Formation energy and density of states near the Fermi level for a set of crystals that contain niobium

We calculated the formation energy and density of states near the Fermi level of 12 crystals that contain niobium with PBE, using GPAW. The results are collected in the table. Unlike the other columns, the mean atomic mass is taken from the formula, not from the calculations. Calculations of this kind do not show whether all of these crystals can be made, and some of them exist only on paper.

```
crystal           formation energy (eV/atom)  mean atomic mass (u)  DOS within 0.2 eV of the Fermi level (states/eV per atom)
NbV2 (P-3m1)                          0.3265                 64.93                                                       1.68
NbMoN2 (Pmm2)                        -0.7576                 54.22                                                       0.41
TiNbB (P3m1)                         -0.2522                 50.53                                                       0.77
NbWMo2 (Cmm2)                        -0.0550                117.16                                                       0.49
Nb4BPS2 (P-3m1)                      -0.8485                 59.69                                                       0.51
Sr2NbSnO6 (C2/m)                     -2.4868                 48.29                                                       0.19
Zr2NbO6 (P-3m1)                      -3.0093                 41.26                                                       0.66
TaNb3P4 (Cmmm)                       -0.6022                 72.95                                                       0.74
HfNbSiGe (Pmmm)                      -0.3397                 93.03                                                       0.53
HfNb (R-3m)                           0.2249                135.70                                                       1.48
NbGe3 (Pm-3n)                         0.1376                 77.70                                                       1.11
ZrTiNbN3 (I4mm)                      -1.4619                 45.67                                                       0.44
```

There is a tendency for the formation energy to be higher when the mean atomic mass is higher. Compare NbWMo2 with NbV2. The mean atomic mass of NbWMo2 is higher (117.16 u against 64.93 u), while its formation energy is lower (-0.0550 eV/atom against 0.3265 eV/atom), contrary to the tendency. Nb4BPS2 and TiNbB form a further exception. Of the two, Nb4BPS2 has the higher mean atomic mass, 59.69 u versus 50.53 u for TiNbB. Its formation energy, however, is lower: -0.8485 eV/atom for Nb4BPS2 and -0.2522 eV/atom for TiNbB. The formation energy ranges from -3.0093 eV/atom for Zr2NbO6 to 0.3265 eV/atom for NbV2.